Here are calculated densities of states near the Fermi level for 13 crystals that contain copper. The calculations were done with TM in VASP. I used structures that had already been relaxed with r2SCAN. The mean atomic mass is not a calculated result. It follows from the formula.

| crystal | structure | mean atomic mass (u) | DOS within 0.2 eV of the Fermi level (states/eV per atom) |
|---|---|---|---|
| Cu2Ge | P-62m | 67 | 0.30 |
| Cu3SbS4 | I-42m | 55 | 0.17 |
| AlCu8 | I4/mmm | 59 | 0.33 |
| Cu2GeSe3 | Imm2 | 73 | 0.14 |
| Cu3BiS4 | P-43m | 66 | 0.62 |
| Cu2Ge | antifluorite | 67 | 0.39 |
| Cu2Ge | P4/nmm | 67 | 0.35 |
| HfCu2P2 | P-3m1 | 74 | 0.13 |
| Co2CuPdO4 | P2/m | 44 | 0.26 |
| Cu3SbS4 | P-43m | 55 | 0.24 |
| Cu3Ag | Cu3Au type | 75 | 0.31 |
| ZnGaCuIr | I-4m2 | 98 | 0.31 |
| TaAlCu2 | P4/mmm | 84 | 0.48 |

Density of states near the Fermi level ranges from 0.13 states/eV per atom for HfCu2P2 up to 0.62 states/eV per atom for Cu3BiS4. In this set, mean atomic mass and density of states near the Fermi level do not seem to be related in any clear way. Cu3BiS4 and Cu2Ge (antifluorite) are close in mean atomic mass, at 66 u and 67 u, yet their densities of states near the Fermi level are 0.62 states/eV per atom and 0.39 states/eV per atom.